## The maximum zone-centre phonon frequency without LO shift and lattice parameter a of crystals of space group Pmm2 that contain iridium

For 9 crystals of space group Pmm2 that contain iridium, the table gives the maximum zone-centre phonon frequency without LO shift and lattice parameter a as calculated with SevenNet-l3i5. The calculations were run in SevenNet 0.13.0.

| crystal | max. phonon at Γ, no LO shift (cm⁻¹) | a (Å) |
|---|---|---|
| Al4NiRh2Ir | 367 | 2.95 |
| Al4NiCu2Ir | 345 | 2.91 |
| Al4Co2NiIr | 356 | 2.90 |
| Al4NiPt2Ir | 363 | 2.85 |
| Al4NiAg2Ir | 339 | 2.85 |
| AgIrW2 | 227 | 2.78 |
| PtIrW2 | 181 | 2.77 |
| CuIrW2 | 223 | 2.76 |
| IrRu11 | 233 | 2.74 |

The lattice parameter a ranges from 2.74 Å for IrRu11 to 2.95 Å for Al4NiRh2Ir. As a general tendency, the maximum zone-centre phonon frequency without LO shift and the lattice parameter a rise together: crystals whose maximum zone-centre phonon frequency without LO shift is higher usually have a larger lattice parameter a. Al4NiCu2Ir and Al4NiPt2Ir are one counterexample. The maximum zone-centre phonon frequency without LO shift of Al4NiPt2Ir (363 cm⁻¹) is higher than that of Al4NiCu2Ir (345 cm⁻¹), but the lattice parameter a of Al4NiPt2Ir (2.85 Å) is smaller than that of Al4NiCu2Ir (2.91 Å). Likewise, IrRu11 has a higher maximum zone-centre phonon frequency without LO shift than PtIrW2 (233 cm⁻¹ and 181 cm⁻¹), while its lattice parameter a is smaller than that of PtIrW2 (2.74 Å and 2.77 Å). If only the 5 crystals that contain nickel are considered, the mean lattice parameter a is 2.89 Å. The remaining crystals give a mean of 2.76 Å.